## Aluminium-doped crystals that contain tin compared by change in volume per atom and distance to the site's neighbours

The table covers 12 aluminium-doped crystals that contain tin. For each one it lists the change in volume per atom and distance to the site's neighbours, as calculated in tblite with GFN1-xTB.

| crystal | crystal structure | defect | change in volume (%) | mean distance to neighbours (Å) |
|---|---|---|---|---|
| SiGe3Sn2 | P3m1 | Al-doped, cell of 24 atoms | -1.542 | 2.4500 |
| Si3Ge5Sn2 | Imm2 | Al-doped, cell of 30 atoms | 0.393 | 2.4549 |
| SiGe5Sn2 | I-4 | Al-doped, cell of 32 atoms | 0.203 | 2.4563 |
| Si8Ge3Sn | P3m1 | Al-doped, cell of 36 atoms | 0.783 | 2.4618 |
| Si7Sn | Amm2 | Al-doped, cell of 32 atoms | -0.146 | 2.4761 |
| Si5Sn3 | R3m | Al-doped, cell of 32 atoms | -1.222 | 2.4859 |
| Si3Ge4Sn | Pmm2 | Al-doped, cell of 32 atoms | 0.457 | 2.4900 |
| Ge2Sn | P-3m1 | Al-doped, cell of 24 atoms | -7.994 | 2.4964 |
| SiSn | R3m | Al-doped, cell of 30 atoms | -2.134 | 2.4970 |
| Si5GeSn2 | Pm | Al-doped, cell of 32 atoms | -0.007 | 2.4973 |
| Si3Ge2Sn | P3m1 | Al-doped, cell of 24 atoms | 0.744 | 2.4994 |
| Si6SnC | R3m | Al-doped, cell of 32 atoms | 4.068 | 2.5700 |

If we sort the table by distance to the site's neighbours, Al-doped Si6SnC comes out on top with 2.5700 Å and Al-doped SiGe3Sn2 at the bottom with 2.4500 Å. Knowing the change in volume per atom of a crystal here tells you little about its distance to the site's neighbours. Among the crystals that contain germanium, of which there are 8, the distance to the site's neighbours averages 2.4758 Å. The rest of the table averages 2.5072 Å.